Calculated mean nearest-neighbour distance and density of crystals of two elements

This table brings together 11 crystals of two elements and reports their mean nearest-neighbour distance and density, which we compute with SevenNet-l3i5 in SevenNet. The calculations play no part in the mean atomic mass, which the formula already gives.

```json
[
  {"crystal": "InBi (C2/m)", "mean atomic mass (u)": 161.9, "mean nearest-neighbour distance (Å)": 3.1571, "density (g/cm³)": 8.6},
  {"crystal": "PdTe2 (CdI2 type)", "mean atomic mass (u)": 120.5, "mean nearest-neighbour distance (Å)": 2.7384, "density (g/cm³)": 7.9},
  {"crystal": "Pd3Sn (Cu3Au type)", "mean atomic mass (u)": 109.5, "mean nearest-neighbour distance (Å)": 2.8608, "density (g/cm³)": 11.0},
  {"crystal": "SiSn5 (P3m1)", "mean atomic mass (u)": 103.6, "mean nearest-neighbour distance (Å)": 2.7439, "density (g/cm³)": 5.2},
  {"crystal": "Ge5Pb (P2_1)", "mean atomic mass (u)": 95.1, "mean nearest-neighbour distance (Å)": 2.5875, "density (g/cm³)": 6.6},
  {"crystal": "Ge3Sn (Cm)", "mean atomic mass (u)": 84.1, "mean nearest-neighbour distance (Å)": 2.5400, "density (g/cm³)": 5.2},
  {"crystal": "CoRh (R-3m)", "mean atomic mass (u)": 80.9, "mean nearest-neighbour distance (Å)": 2.5806, "density (g/cm³)": 10.7},
  {"crystal": "Ag2O (CdI2 type)", "mean atomic mass (u)": 77.2, "mean nearest-neighbour distance (Å)": 2.3447, "density (g/cm³)": 8.6},
  {"crystal": "Mg3Au (P6_3/mmc)", "mean atomic mass (u)": 67.5, "mean nearest-neighbour distance (Å)": 2.7527, "density (g/cm³)": 5.5},
  {"crystal": "RuP2 (Pnnm)", "mean atomic mass (u)": 54.3, "mean nearest-neighbour distance (Å)": 2.2876, "density (g/cm³)": 6.1},
  {"crystal": "MgSi (P-1)", "mean atomic mass (u)": 26.2, "mean nearest-neighbour distance (Å)": 2.5666, "density (g/cm³)": 2.3}
]
```

As a rule, the crystals with the higher mean atomic mass also show the larger mean nearest-neighbour distance. Ge5Pb and Mg3Au run against this trend: Ge5Pb has the higher mean atomic mass (95.1 u against 67.5 u), yet its mean nearest-neighbour distance is smaller, 2.5875 Å against 2.7527 Å.